**Fermi velocities in a set of crystals of two elements**

This entry holds the Fermi velocities of 9 crystals of two elements, as calculated with r2SCAN in VASP. The structures used here come from earlier relaxations with PBEsol. The mean atomic mass column comes from the formulas, not from the calculations.

| crystal | mean atomic mass (u) | mean Fermi velocity (×10⁵ m/s) |
|---|---|---|
| VP (NiAs type) | 41 | 2.447 |
| TaN (wurtzite) | 97 | 2.914 |
| NbAl3 (I4/mmm) | 43 | 2.958 |
| CoNi2 (P-3m1) | 59 | 3.583 |
| ZnPt3 (Cu3Au type) | 163 | 4.709 |
| W3Mo (P2/m) | 162 | 7.954 |
| AgPt (R-3m) | 151 | 9.039 |
| PtSn (NiAs type) | 157 | 10.377 |
| InBi (Immm) | 162 | 12.473 |

The Fermi velocity is highest for InBi, with 12.473 ×10⁵ m/s, and lowest for VP, with 2.447 ×10⁵ m/s. Broadly, a higher Fermi velocity comes with a higher mean atomic mass in this table, although the pattern is not strict. Compare PtSn and ZnPt3: Fermi velocity 10.377 ×10⁵ m/s and 4.709 ×10⁵ m/s, mean atomic mass 157 u and 163 u. Here the crystal with the higher Fermi velocity has the lower mean atomic mass, against the trend. A pair close in Fermi velocity but not in mean atomic mass is TaN and NbAl3: Fermi velocity 2.914 ×10⁵ m/s and 2.958 ×10⁵ m/s, mean atomic mass 97 u and 43 u.